## Computed minimum direct gap and in-plane Young's modulus, single layers

Below are minimum direct gap and in-plane Young's modulus of 13 single layers. All values come from r2SCAN calculations run in VASP.

| crystal | minimum direct gap (eV) | in-plane Young's modulus (N/m) |
|---|---|---|
| Cs2Se | 2.1 | 8 |
| Ge2Bi2S5 | 1.0 | 138 |
| GeBi2Te2Se2 | 1.1 | 76 |
| MgH2O2 | 4.0 | 74 |
| BiBrO | 3.4 | 91 |
| AlTe | 2.2 | 25 |
| BSb | 0.5 | 93 |
| Bi | 0.9 | 27 |
| ZrO2 | 5.3 | 160 |
| CdBi2Se4 | 1.6 | 87 |
| GeSb2Te2Se2 | 0.9 | 84 |
| Sb | 2.0 | 36 |
| Ge2Sb2S5 | 0.8 | 146 |

No clear link between the minimum direct gap and the in-plane Young's modulus is visible here.